Table of surface energy, band gap and mean nearest-neighbour distance for films with (010) faces

The table lists the surface energy, band gap and mean nearest-neighbour distance of 8 films with (010) faces, calculated with r2SCAN+rVV10 in the unnamed plane-wave code.

| crystal | crystal structure | film | surface energy (J/m²) | band gap (eV) | mean nearest-neighbour distance (Å) |
|---|---|---|---|---|---|
| GaNiPdAs(010) | Pmn2_1 | 5.6 Å | 1.5 | 0.00 | 2.40 |
| ScAlN2(010) | Pna2_1 | 6.8 Å | 2.1 | 2.89 | 1.88 |
| MgVO3(010) | Cmcm | 5.1 Å | 1.0 | 1.74 | 1.81 |
| TaVO5(010) | P2_1/m | 3.7 Å | 0.7 | 2.24 | 1.75 |
| SrW2O6(010) | C2/m | 8.8 Å | 1.2 | 1.92 | 1.92 |
| NiPtSiGe(010) | P2_1/m | 5.3 Å | 1.8 | 0.00 | 2.30 |
| MgZnO2(010) | Pmc2_1 | 22.4 Å | 1.6 | 2.09 | 1.94 |
| Sr2FeO3(010) | Immm | 7.6 Å | 1.2 | 0.45 | 2.12 |

On the whole, the band gap and the mean nearest-neighbour distance move in opposite directions: where the band gap is larger, the mean nearest-neighbour distance is mostly smaller. Compare MgZnO2(010) with MgVO3(010): the band gap is larger for MgZnO2(010) (2.09 eV) than for MgVO3(010) (1.74 eV), while the mean nearest-neighbour distance of MgZnO2(010) (1.94 Å) is larger than that of MgVO3(010) (1.81 Å). This is an exception to the tendency.